**Elastic constant C33, maximum zone-centre phonon frequency without LO shift and elastic constant C12 in a set of crystals that contain thallium**

For 11 crystals that contain thallium, I calculated elastic constant C33, maximum zone-centre phonon frequency without LO shift and elastic constant C12 with SevenNet-l3i5 in SevenNet 0.13.0, and the table collects them. Mean atomic mass in the table comes from the formula, not from the calculations.

| crystal | C33 (GPa) | mean atomic mass (u) | max. phonon at Γ, no LO shift (cm⁻¹) | C12 (GPa) |
|---|---|---|---|---|
| LiTlIr2 (P6_3/mmc) | 434.6 | 149 | 408 | 120.5 |
| Al2TlCuO4 (P-6m2) | 442.9 | 48 | 758 | 96.0 |
| LiTlCo2 (P6_3/mmc) | 259.1 | 82 | 324 | 86.7 |
| YGaTl (P-62m) | 81.2 | 121 | 158 | 61.8 |
| Tl2CO (P3m1) | 96.4 | 109 | 451 | 58.8 |
| GaTlCu2S4 (I-4) | 87.6 | 66 | 305 | 56.5 |
| AlTlSiO4 (P6_3) | 180.4 | 46 | 1033 | 34.0 |
| NaEuTl2 (P4/mmm) | 34.1 | 146 | 120 | 19.8 |
| AlTlCdTe4 (I-4) | 32.9 | 122 | 288 | 19.4 |
| Tl3BiSe3 (R3m) | 12.4 | 151 | 173 | 8.0 |
| Tl3As5O9 (P31m) | 19.8 | 67 | 792 | 0.6 |

LiTlIr2 has the highest elastic constant C12 here (120.5 GPa), and Tl3As5O9 the lowest (0.6 GPa). In general, a higher elastic constant C12 comes with a higher elastic constant C33 in this table. Compare YGaTl with AlTlSiO4: YGaTl has the higher elastic constant C12, 61.8 GPa against 34.0 GPa, while its elastic constant C33 of 81.2 GPa is lower than the 180.4 GPa of AlTlSiO4.